This table gives the volume per atom and density of 9 crystals of three elements, as obtained from CHGNet 0.3.0 calculations carried out in the chgnet package.

```
crystal   structure  volume per atom (Å³)  density (g/cm³)
MgNi3C        Pm-3m                  10.9             6.49
MgCd3O4       Pm-3m                  12.9             6.86
MoTe3O12       Pmm2                  14.2             4.89
NiRuGe2      Pmn2_1                  14.5             8.74
NbIr6W        P-6m2                  15.0            19.80
Nb6P5C         P2/m                  15.7             6.37
MgAg3C        Pm-3m                  16.3             7.32
TlFe3Te3     P6_3/m                  23.9             7.48
Zn4CdSe5      I-4m2                  24.8             5.15
```

For these crystals, the density and the volume per atom appear to vary independently of each other. The density of a crystal is its mean atomic mass divided by its volume per atom. With the mass in u and the volume in Å³, multiplying by 1.6605 gives the density in g/cm³. Among the crystals in the table, NbIr6W has the highest density (19.80 g/cm³) and MoTe3O12 has the lowest density (4.89 g/cm³).